## Computed bulk modulus and Debye temperature across crystals that contain nitrogen

For 9 crystals that contain nitrogen, we calculated the bulk modulus and Debye temperature with SevenNet-l3i5 as implemented in SevenNet 0.13.0.

| crystal | structure | bulk modulus (GPa) | elastic Debye temperature (K) |
|---|---|---|---|
| Ti3VN4 | Pm-3m | 272.18 | 719.8 |
| Sn3N4 | I-43d | 91.90 | 356.4 |
| HfWMo2N4 | P2/m | 303.17 | 471.1 |
| VCo3N | Pm-3m | 219.08 | 440.8 |
| ZrNb3C2N2 | P-3m1 | 286.10 | 637.5 |
| Hf4SiGeN8 | C2/m | 200.17 | 406.8 |
| ZrHf3N4 | Pm-3m | 258.22 | 461.4 |
| ZrMoN2 | P-3m1 | 333.81 | 499.1 |
| Zr2HfTiN4 | Cm | 257.43 | 577.4 |

Crystals with a higher bulk modulus tend to have a higher Debye temperature as well. A departure from this pattern appears for ZrMoN2 and Ti3VN4. The bulk modulus is higher for ZrMoN2 (333.81 GPa) than for Ti3VN4 (272.18 GPa), yet the Debye temperature is lower for ZrMoN2 (499.1 K) than for Ti3VN4 (719.8 K). The 4 crystals that contain zirconium have a mean bulk modulus of 283.89 GPa, compared with 217.30 GPa for the others.